The table lists mean nearest-neighbour distance, band gap and lattice parameter c for 10 crystals of space group Cmcm that contain fluorine, calculated with PBE in VASP.

<table>
<tr><th>crystal</th><th>mean nearest-neighbour distance (Å)</th><th>band gap (eV)</th><th>c (Å)</th></tr>
<tr><td>NaBF4</td><td>1.571</td><td>7.8</td><td>6.921</td></tr>
<tr><td>AgBF4</td><td>1.605</td><td>3.1</td><td>7.348</td></tr>
<tr><td>AlF3</td><td>1.823</td><td>7.5</td><td>7.258</td></tr>
<tr><td>LiMgF3</td><td>1.986</td><td>7.1</td><td>7.343</td></tr>
<tr><td>Fe2OF3</td><td>2.002</td><td>0.0</td><td>6.175</td></tr>
<tr><td>LiZnF3</td><td>2.016</td><td>4.3</td><td>7.504</td></tr>
<tr><td>Na3HfF8</td><td>2.082</td><td>0.0</td><td>7.109</td></tr>
<tr><td>NaCoF3</td><td>2.109</td><td>0.0</td><td>7.474</td></tr>
<tr><td>NaCrF3</td><td>2.151</td><td>0.0</td><td>7.639</td></tr>
<tr><td>CaLiF3</td><td>2.155</td><td>6.7</td><td>8.130</td></tr>
</table>

In most pairs of crystals, the one with the larger mean nearest-neighbour distance also has the larger lattice parameter c. Fe2OF3 and AgBF4 go against this tendency. Fe2OF3 has the larger mean nearest-neighbour distance (2.002 Å against 1.605 Å), yet its lattice parameter c is smaller: 6.175 Å against 7.348 Å. Mean lattice parameter c: 7.659 Å for the 3 crystals that contain lithium, 7.132 Å for the rest. With mean nearest-neighbour distance of 2.002 Å and 2.016 Å, Fe2OF3 and LiZnF3 are near twins in that respect. In lattice parameter c they differ: 6.175 Å and 7.504 Å.